For 7 films with (001) faces the surface energy, mean nearest-neighbour distance and work function were computed with r2SCAN, using the unnamed plane-wave code, and the results are listed below.

| crystal | crystal structure | film | surface energy (J/m²) | mean nearest-neighbour distance (Å) | work function (eV) |
|---|---|---|---|---|---|
| Hf3CN2(001) | Immm | 19.3 Å | 2.71 | 2.236 | 2.724 |
| Co2MoB4(001) | Immm | 6.2 Å | 2.62 | 1.927 | 5.081 |
| RuSi(001) | P2_13 | 9.3 Å | 2.30 | 2.401 | 4.598 |
| Cu4Pt(001) | Immm | 13.0 Å | 1.95 | 2.501 | 4.308 |
| TiSi2(001) | Fddd | 4.2 Å | 1.91 | 2.459 | 3.860 |
| CoNiSi2(001) | P2_1 | 13.4 Å | 1.36 | 2.294 | 4.822 |
| NbPSe(001) | Immm | 6.2 Å | 1.13 | 2.514 | 5.120 |

In most cases, a crystal whose mean nearest-neighbour distance is larger has a surface energy that is lower. Cu4Pt(001) and CoNiSi2(001) are a case where the trend breaks. Although Cu4Pt(001) has the larger mean nearest-neighbour distance, at 2.501 Å versus 2.294 Å, its surface energy is higher, at 1.95 J/m² versus 1.36 J/m².